# The density of states near the Fermi level and work function of films with (110) faces

The following table gives calculated density of states near the Fermi level and work function for 9 films with (110) faces. The calculations used rev-vdW-DF2 as implemented in VASP. The crystal structures were relaxed beforehand with r2SCAN.

| crystal | crystal structure | film | DOS within 0.2 eV of the Fermi level (states/eV per atom) | work function (eV) |
|---|---|---|---|---|
| Ti2CuRu(110) | P4/mmm | 4.3 Å | 1.08 | 4.40 |
| GaSnTe2(110) | P4/mmm | 9.1 Å | 0.41 | 4.87 |
| TiNbC2(110) | P4/mmm | 8.8 Å | 0.26 | 4.15 |
| Zr2AsN(110) | P4/mmm | 10.1 Å | 0.48 | 4.00 |
| TiTaRu2(110) | P4/mmm | 4.3 Å | 0.83 | 4.59 |
| Hf2TiC3(110) | I4/mmm | 9.1 Å | 0.17 | 4.31 |
| ZrAg(110) | P4/nmm | 7.3 Å | 0.97 | 4.29 |
| Nb2Mo3(110) | I4/mmm | 9.0 Å | 0.81 | 4.65 |
| LaSe(110) | rock salt | 8.5 Å | 0.79 | 2.84 |

The work function ranges from 2.84 eV for LaSe(110) to 4.87 eV for GaSnTe2(110). Across the table, the work function and the density of states near the Fermi level vary without a recognizable connection. The work function hardly distinguishes Hf2TiC3(110) from ZrAg(110), at 4.31 eV and 4.29 eV, whereas the density of states near the Fermi level differs clearly: 0.17 states/eV per atom against 0.97 states/eV per atom.